The densities of states near the Fermi level of crystals of three elements

We calculated the densities of states near the Fermi level of 9 crystals of three elements using PBEsol as implemented in Quantum ESPRESSO. The table below collects the values. The calculations started from structures that had already been relaxed with rev-vdW-DF2. The mean atomic mass in the table was not a result of the calculations. It followed directly from the chemical formula.

| crystal | structure | mean atomic mass (u) | DOS within 0.2 eV of the Fermi level (states/eV per atom) |
|---|---|---|---|
| WPH | P-6m2 | 71.9 | 0.276 |
| WPF | P-6m2 | 77.9 | 0.909 |
| CuSnO2 | P4/nmm | 53.6 | 0.373 |
| WPCl | P-6m2 | 83.4 | 0.672 |
| WAsBr | P-6m2 | 112.9 | 0.756 |
| B3SbN4 | P-6m2 | 26.3 | 0.291 |
| CdSiF6 | P4/mmm | 31.8 | 0.086 |
| PtMoTe4 | P-6m2 | 133.6 | 0.442 |
| Cr2TeSe | P4mm | 77.6 | 0.750 |

The density of states near the Fermi level and the mean atomic mass tended to go up together in this table. One exception was WPF compared with PtMoTe4. Its density of states near the Fermi level was higher, at 0.909 states/eV per atom versus 0.442 states/eV per atom, but its mean atomic mass, at 77.9 u, was lower than the 133.6 u of PtMoTe4. Among the 4 crystals that contain tungsten, the density of states near the Fermi level averaged 0.653 states/eV per atom, against 0.388 states/eV per atom among the rest. The highest density of states near the Fermi level belonged to WPF (0.909 states/eV per atom), the lowest to CdSiF6 (0.086 states/eV per atom).